Results for crystals that contain molybdenum: formation energy, volume per atom and density

We calculated the formation energy, volume per atom and density of 9 crystals that contain molybdenum with r2SCAN, using the unnamed plane-wave code. The results are collected in the table. The mean atomic mass column needs no calculation, since it follows from the formula alone.

| crystal | structure | formation energy (eV/atom) | volume per atom (Å³) | density (g/cm³) | mean atomic mass (u) |
|---|---|---|---|---|---|
| MoSnO4 | Cmmm | −1.8925 | 11.83 | 6.521 | 46.44 |
| WMoN2 | P-3m1 | −0.3732 | 10.01 | 12.767 | 76.95 |
| ZnMoN2 | P-3m1 | −0.0959 | 10.09 | 7.787 | 47.34 |
| WMo7N8 | P3m1 | −0.4865 | 10.05 | 9.987 | 60.47 |
| MoTe3O12 | Pmm2 | −1.0787 | 13.40 | 5.194 | 41.92 |
| ZrMoN2 | P312 | −1.0220 | 11.09 | 8.053 | 53.80 |
| ReMoO6 | P4mm | −1.8958 | 13.47 | 5.827 | 47.27 |
| ZrTi6MoS16 | Immm | −1.3188 | 19.94 | 3.426 | 41.14 |
| Fe3Mo3Sn2 | P-6m2 | 0.1752 | 15.94 | 9.020 | 86.60 |

As a rule, the density is lower where the volume per atom is larger, though the rule is not strict. Compare Fe3Mo3Sn2 with MoSnO4. The volume per atom of Fe3Mo3Sn2 is larger (15.94 Å³ against 11.83 Å³), while its density is higher (9.020 g/cm³ against 6.521 g/cm³), contrary to the tendency. The mean atomic mass of Fe3Mo3Sn2 is 86.60 u, that of MoSnO4 only 46.44 u. This difference accounts for the higher density of Fe3Mo3Sn2, despite its larger volume per atom, because density is the mean atomic mass divided by the volume per atom. The 4 crystals that contain nitrogen have a mean volume per atom of 10.31 Å³. For the others, the mean is 14.92 Å³. The volume per atom ranges from 10.01 Å³ for WMoN2 to 19.94 Å³ for ZrTi6MoS16. WMoN2 and ZnMoN2 have nearly the same volume per atom (10.01 Å³ and 10.09 Å³) but clearly different density (12.767 g/cm³ and 7.787 g/cm³).